These are my PBE results from GPAW for 13 germanium interstitials, listing the maximum shift of a host atom and defect formation energy of each.

```
crystal	crystal structure	defect	max. shift of a host atom (Å)	defect formation energy (eV)
ZnGeAs2	I-42d	Ge interstitial, cell of 33 atoms	1.70	2.672
SiGe3	R-3m	Ge interstitial, cell of 33 atoms	1.49	3.006
Si5Ge7	Cm	Ge interstitial, cell of 37 atoms	0.23	3.649
Si6Ge5Sn	P3m1	Ge interstitial, cell of 37 atoms	2.25	2.469
Ge2TeS	Cm	Ge interstitial, cell of 37 atoms	1.50	1.229
Si5Ge2C3	Cm	Ge interstitial, cell of 31 atoms	1.20	4.530
Ge	diamond	Ge interstitial, cell of 33 atoms	0.13	3.328
Si11Ge	P3m1	Ge interstitial, cell of 37 atoms	1.45	2.824
Si5Ge3	P3m1	Ge interstitial, cell of 33 atoms	1.44	2.791
Si3Ge	P3m1	Ge interstitial, cell of 37 atoms	1.41	3.442
Si3Ge5	P-43m	Ge interstitial, cell of 33 atoms	0.15	3.569
Ge3N4	I-43d	Ge interstitial, cell of 29 atoms	1.12	7.312
Si4Ge	Cm	Ge interstitial, cell of 31 atoms	1.38	3.316
```

I get the largest maximum shift of a host atom for the Ge interstitial in Si6Ge5Sn, 2.25 Å, and the smallest maximum shift of a host atom for the Ge interstitial in Ge, 0.13 Å. In general, the maximum shift of a host atom goes down as the defect formation energy goes up. Where the defect formation energy is higher, the maximum shift of a host atom tends to be smaller. I'd point to the Ge interstitial in Si5Ge2C3 and the Ge interstitial in Ge as one exception. The defect formation energy is 4.530 eV for the Ge interstitial in Si5Ge2C3 and 3.328 eV for the Ge interstitial in Ge, while the maximum shift of a host atom is 1.20 Å for the Ge interstitial in Si5Ge2C3 and 0.13 Å for the Ge interstitial in Ge, so the maximum shift of a host atom of the Ge interstitial in Si5Ge2C3 is larger despite its higher defect formation energy. Likewise, the Ge interstitial in SiGe3 has a higher defect formation energy than the Ge interstitial in Si5Ge3 (3.006 eV compared with 2.791 eV), and still its maximum shift of a host atom is larger, at 1.49 Å compared with 1.44 Å. The defect formation energy of the Ge interstitial in Ge (3.328 eV) is very close to that of the Ge interstitial in Si4Ge (3.316 eV). Their maximum shift of a host atom is not: I get 0.13 Å and 1.38 Å. These are neutral defects. Their energies are for atoms exchanged with the pure elements.